The table holds calculated maximum zone-centre phonon frequency without LO shift and transverse speed of sound for 10 crystals of space group P3m1. All runs used PET-OMat-S in UPET 0.3.1.

\begin{tabular}{lrr}
\hline
crystal & max. phonon at Γ, no LO shift (cm⁻¹) & transverse speed of sound (km/s) \\
\hline
ScAl3Ga2N6 & 797.59 & 4.716 \\
ZrCr3CN3 & 730.91 & 4.758 \\
Al2InAsN2 & 691.41 & 3.312 \\
TiWC & 671.75 & 3.195 \\
TaWC & 652.14 & 2.837 \\
Hf2TiCN2 & 616.40 & 3.847 \\
TiNbRuN3 & 581.97 & 3.326 \\
Nb3Co2NiSi3 & 351.92 & 3.039 \\
MnWSeS & 324.68 & 2.216 \\
LaZnAuSb2 & 166.65 & 1.781 \\
\hline
\end{tabular}

I see a tendency for a higher transverse speed of sound to go with a higher maximum zone-centre phonon frequency without LO shift. It is not without exceptions. Hf2TiCN2 and Al2InAsN2 do not fit the tendency. With 3.847 km/s against 3.312 km/s, Hf2TiCN2 has the higher transverse speed of sound, while its maximum zone-centre phonon frequency without LO shift of 616.40 cm⁻¹ is lower than the 691.41 cm⁻¹ of Al2InAsN2. The tendency also fails for TiNbRuN3 and TiWC. I get 3.326 km/s and 3.195 km/s for the transverse speed of sound, so TiNbRuN3 has the higher transverse speed of sound, but I get 581.97 cm⁻¹ and 671.75 cm⁻¹ for the maximum zone-centre phonon frequency without LO shift, so its maximum zone-centre phonon frequency without LO shift is lower. ZrCr3CN3 has the highest transverse speed of sound here (4.758 km/s), while LaZnAuSb2 has the lowest (1.781 km/s). These calculations do not show whether every one of these crystals can be made, and some exist only on paper.